Each of the 11 crystals of space group Imm2 in the table has been treated with PET-OMat-S in UPET, and the minimum optical phonon frequency, shear modulus and maximum zone-centre phonon frequency without LO shift given there are the results of these calculations.

```
crystal    min. optical phonon at Γ (cm⁻¹)  shear modulus (GPa)  max. phonon at Γ, no LO shift (cm⁻¹)
Al7As6P                              59.58                   41                                419.79
Ga2InSb3                             43.81                   24                                201.40
Ca2MgHgPd                            56.93                   15                                240.89
CoIrRuSi6                            98.39                   61                                432.40
Al2GaP3                             114.26                   48                                431.44
Al2NiCu                             135.80                   74                                378.78
CdHg2S3                              28.15                   17                                267.81
HfMoP2                              133.36                   87                                372.03
TiTaN2                              248.00                  202                                595.35
CoNiCu                              165.98                   75                                257.02
Ga2SbAsP2                            61.13                   24                                359.41
```

The highest minimum optical phonon frequency in the table, 248.00 cm⁻¹, belongs to TiTaN2, whereas CdHg2S3 has the lowest, 28.15 cm⁻¹. Crystals with a higher minimum optical phonon frequency tend to have a higher shear modulus as well. Counter to this trend, the minimum optical phonon frequency of Ca2MgHgPd (56.93 cm⁻¹) is higher than that of Ga2InSb3 (43.81 cm⁻¹), and yet the shear modulus of Ca2MgHgPd (15 GPa) is lower than that of Ga2InSb3 (24 GPa).